Below are 10 point defects in crystals that contain carbon with their distance to the site's neighbours and change in volume per atom. All values were calculated with PET-OMat-S using UPET 0.3.1.

```json
[
  {"crystal": "Hf2SiC", "crystal structure": "Imm2", "defect": "25% Sn", "mean distance to neighbours (Å)": 2.33, "change in volume (%)": 4.34},
  {"crystal": "Si3C2", "crystal structure": "R3m", "defect": "25% B", "mean distance to neighbours (Å)": 1.62, "change in volume (%)": 3.19},
  {"crystal": "Si7Ge4SnC4", "crystal structure": "P3m1", "defect": "14.3% Ga", "mean distance to neighbours (Å)": 2.11, "change in volume (%)": 2.36},
  {"crystal": "MgCN2", "crystal structure": "R-3m", "defect": "Sb-doped, cell of 64 atoms", "mean distance to neighbours (Å)": 2.39, "change in volume (%)": 2.04},
  {"crystal": "TaNbC2", "crystal structure": "P-6m2", "defect": "25% Hf", "mean distance to neighbours (Å)": 2.34, "change in volume (%)": 1.36},
  {"crystal": "VTl2CS", "crystal structure": "P-6m2", "defect": "12.5% Pb", "mean distance to neighbours (Å)": 2.77, "change in volume (%)": 1.02},
  {"crystal": "LuB2C2", "crystal structure": "P4/mbm", "defect": "12.5% N", "mean distance to neighbours (Å)": 1.53, "change in volume (%)": -0.34},
  {"crystal": "Si5C", "crystal structure": "P-6m2", "defect": "16.7% O", "mean distance to neighbours (Å)": 2.18, "change in volume (%)": -0.52},
  {"crystal": "Hf2Ta3NbC6", "crystal structure": "P2/m", "defect": "Mo-doped, cell of 24 atoms", "mean distance to neighbours (Å)": 2.27, "change in volume (%)": -0.57},
  {"crystal": "InFe3C", "crystal structure": "Pm-3m", "defect": "12.5% Al", "mean distance to neighbours (Å)": 2.64, "change in volume (%)": -1.28}
]
```

The change in volume per atom ranges from -1.28 % for InFe3C with 12.5% Al up to 4.34 % for Hf2SiC with 25% Sn. In this table, the change in volume per atom and the distance to the site's neighbours don't seem to be related in any clear way. The 4 crystals that contain silicon have a mean change in volume per atom of 2.34 %, the others one of 0.37 %.